# Minimum direct gap and density across crystals of space group R-3m

The numbers below are calculated, not measured. They give minimum direct gap and density for 13 crystals of space group R-3m, from LDA runs in SIESTA. The mean atomic mass column comes straight from the formula, not from the calculations.

\begin{tabular}{lrrr}
\hline
crystal & minimum direct gap (eV) & mean atomic mass (u) & density (g/cm³) \\
\hline
Sc3Zn2InO8 & 3.09 & 36.32 & 5.2 \\
BS & 3.03 & 21.44 & 2.7 \\
AlCuO2 & 2.63 & 30.63 & 5.3 \\
KYSe2 & 2.54 & 71.49 & 4.4 \\
ScAlN2 & 2.46 & 24.99 & 4.3 \\
YGaN2 & 2.08 & 46.66 & 6.7 \\
HfIN & 2.05 & 106.47 & 9.0 \\
AgBiO2 & 2.01 & 87.21 & 8.0 \\
SiC & 1.80 & 20.05 & 3.1 \\
LiAu3O2 & 1.09 & 104.97 & 11.5 \\
LiCoO2 & 0.89 & 24.47 & 5.4 \\
Li4PCl & 0.58 & 15.70 & 1.5 \\
Bi2TeSe2 & 0.45 & 140.70 & 8.0 \\
\hline
\end{tabular}

There is a rough trend. A higher mean atomic mass mostly comes with a higher density. LiCoO2 and KYSe2 are a counterexample. With 71.49 u against 24.47 u, KYSe2 has the higher mean atomic mass. But its density is lower: 4.4 g/cm³, against 5.4 g/cm³ for LiCoO2. Each atom in KYSe2 takes up 27.1 Å³, in LiCoO2 only 7.6 Å³. So KYSe2 is less dense, although its atoms are heavier. Measured volumes are usually a little larger than those from LDA. So the densities here are likely a little high.